Films that contain nickel compared by mean nearest-neighbour distance and surface energy

Each row of the table belongs to one of 19 films that contain nickel and gives mean nearest-neighbour distance and surface energy, calculated with MACE-MPA-0 in MACE.

```
crystal         crystal structure    film  mean nearest-neighbour distance (Å)  surface energy (J/m²)
NiPb3P4(100)                I-42m  14.8 Å                               2.3954                    0.1
NiS2(001)                    Pa-3  11.0 Å                               2.1743                    0.2
MnNiTe2(10-10)              P-3m1   7.0 Å                               2.6144                    0.2
Ga2Ni3Sb2(001)               C2/m  15.4 Å                               2.4414                    0.7
LaZnNi(10-10)               P-62m  12.3 Å                               2.7018                    1.0
In2Ni3Au(100)                I4mm   5.8 Å                               2.5229                    1.1
LuNiSb(110)          half-Heusler   6.6 Å                               2.6198                    1.1
MnNi2Sn(110)              Heusler   6.3 Å                               2.5485                    1.3
Ni2Ge(100)                   Pnma   7.7 Å                               2.3794                    1.3
NiGe(110)                    Pnma   5.8 Å                               2.3159                    1.4
YNi2Ge2(100)               I4/mmm   6.1 Å                               2.4534                    1.4
Al3Ni(010)                   Pnma   7.3 Å                               2.3960                    1.5
NiCu6(100)                   C2/m   4.1 Å                               2.4791                    1.5
TiNiSi2(100)               Pmn2_1   3.8 Å                               2.3758                    1.5
NiPd(11-20)                  R-3m   5.3 Å                               2.4918                    1.7
Fe2NiPt(110)                 Pmmm   6.4 Å                               2.5298                    1.8
Zn2AlNi3(101)              P4/mmm  10.7 Å                               2.4633                    1.9
MgNiO2(11-20)                R-3m   4.5 Å                               2.0209                    1.9
CoNiRu(11-20)                P3m1   6.4 Å                               2.4415                    2.4
```

Of the crystals in the table, CoNiRu(11-20) has the highest surface energy, 2.4 J/m², and NiPb3P4(100) the lowest surface energy, 0.1 J/m². Across the table, the surface energy and the mean nearest-neighbour distance vary without a clear connection.